Computed values for point defects in crystals that contain germanium: defect formation energy, maximum shift of a host atom and outward shift of the neighbours

Calculated with PBE in GPAW, the defect formation energy, maximum shift of a host atom and outward shift of the neighbours of 8 point defects in crystals that contain germanium are set out below.

```
crystal,crystal structure,defect,defect formation energy (eV),max. shift of a host atom (Å),mean outward shift of neighbours (Å)
GeC7,P-43m,"C-on-Ge antisite, cell of 64 atoms",-5.30,0.24,-0.244
Si3GeC2,C2,"C-on-Ge antisite, cell of 36 atoms",-1.63,0.37,-0.314
Si3Ge7,R3m,"Ge-on-Si antisite (site 2 of 3), cell of 30 atoms",-0.10,0.04,0.044
Ge7Pb,P3m1,"Ge vacancy (site 4 of 7), cell of 31 atoms",0.03,2.16,-0.608
Si5Ge5Sn2,P3m1,"Si-on-Ge antisite (site 2 of 5), cell of 36 atoms",0.10,0.06,-0.046
WSiGe,I4mm,"Ge-on-Si antisite, −1% biaxial strain in the (001) plane, cell of 27 atoms",0.61,0.02,0.020
Ge5Sn,P3m1,"Ge vacancy (site 5 of 5), cell of 23 atoms",1.36,0.32,-0.293
SiGe2,Pm,"Si vacancy (site 4 of 4), cell of 23 atoms",2.19,0.50,-0.312
```

Judged from this table, maximum shift of a host atom and defect formation energy are not related in any obvious manner. The highest defect formation energy in the table belongs to the Si vacancy in SiGe2, at 2.19 eV, and the lowest to the C-on-Ge antisite in GeC7, at -5.30 eV.